**Table of maximum atomic spin moment and maximum gap near the Fermi level for point defects in crystals that contain oxygen**

For 12 point defects in crystals that contain oxygen, the maximum atomic spin moment and maximum gap near the Fermi level were calculated with PBEsol in VASP 6.6.1. The results follow.

<table>
<tr><th>crystal</th><th>crystal structure</th><th>defect</th><th>max. spin moment of an atom (μB)</th><th>max. gap near the Fermi level (eV)</th></tr>
<tr><td>LiO</td><td>P6_3/mmc</td><td>Zn-doped, cell of 72 atoms</td><td>0.06</td><td>1.3</td></tr>
<tr><td>Na3ClO</td><td>Pm-3m</td><td>S-doped, cell of 40 atoms</td><td>0.13</td><td>2.2</td></tr>
<tr><td>GeO2</td><td>P4_12_12</td><td>12.5% Ga</td><td>0.16</td><td>3.3</td></tr>
<tr><td>BSbO4</td><td>I-4</td><td>Li interstitial, cell of 25 atoms</td><td>0.19</td><td>1.6</td></tr>
<tr><td>SiO2</td><td>P4_12_12</td><td>12.5% Sb</td><td>0.21</td><td>3.2</td></tr>
<tr><td>CsBe2BO3F2</td><td>R32</td><td>Cs interstitial, cell of 37 atoms</td><td>0.25</td><td>4.3</td></tr>
<tr><td>MgZn3O4</td><td>Amm2</td><td>Zn vacancy (site 2 of 2), cell of 31 atoms</td><td>0.30</td><td>1.3</td></tr>
<tr><td>HfO2</td><td>P2_1/c</td><td>12.5% Cu</td><td>0.37</td><td>3.6</td></tr>
<tr><td>Mg3B2O6</td><td>Pnnm</td><td>12.5% Hg</td><td>0.41</td><td>3.4</td></tr>
<tr><td>SnSiO4</td><td>Cmmm</td><td>Si vacancy, +2% biaxial strain in the (001) plane, cell of 23 atoms</td><td>0.49</td><td>2.0</td></tr>
<tr><td>Na2WO4</td><td>spinel</td><td>Na-on-W antisite, cell of 56 atoms</td><td>0.91</td><td>4.0</td></tr>
<tr><td>LiAlO2</td><td>P3m1</td><td>Co-doped, cell of 36 atoms</td><td>2.66</td><td>0.9</td></tr>
</table>

Within this set, the maximum gap near the Fermi level does not follow the maximum atomic spin moment in any recognizable way. Of all entries, Co-doped LiAlO2 has the largest maximum atomic spin moment, at 2.66 μB. Zn-doped LiO has the smallest, at 0.06 μB.